**Point defects in crystals that contain oxygen compared by maximum atomic spin moment and gap between filled and empty levels**

Each row of the table belongs to one of 10 point defects in crystals that contain oxygen and shows its maximum atomic spin moment and gap between filled and empty levels, as SIESTA calculates them with PBE+U. PBEsol provides the relaxed crystal structures that these calculations start from.

```
crystal,crystal structure,defect,max. spin moment of an atom (μB),gap between filled and empty levels (eV)
TiNi4GeO8,F-43m,12.5% N,1.668,0.000
SrCaTi2O6,Cmcm,12.5% Fe,3.522,0.000
SrCrO4,P2_1/c,"Y-doped, cell of 24 atoms",0.793,0.000
Na3CuO2,Ibam,"Cu vacancy, cell of 23 atoms",0.237,0.000
WO3,ReO3 type,"W vacancy, cell of 31 atoms",0.841,0.000
Cu2O,Pn-3m,"H interstitial, cell of 25 atoms",0.258,0.018
MgTi2P2O10,P2_1/c,"P vacancy, cell of 29 atoms",0.453,0.836
NbVO5,Cc,3.33% N,0.655,0.915
TiSi2O6,C222,"Ta-doped, cell of 36 atoms",0.803,0.958
Li4GeO4,Cmcm,"V-doped, cell of 36 atoms",0.922,2.131
```

In this table, the maximum atomic spin moment and the gap between filled and empty levels show no clear relation. A similar maximum atomic spin moment, 0.793 μB for Y-doped SrCrO4 and 0.803 μB for Ta-doped TiSi2O6, does not bring a similar gap between filled and empty levels. The values are 0.000 eV and 0.958 eV.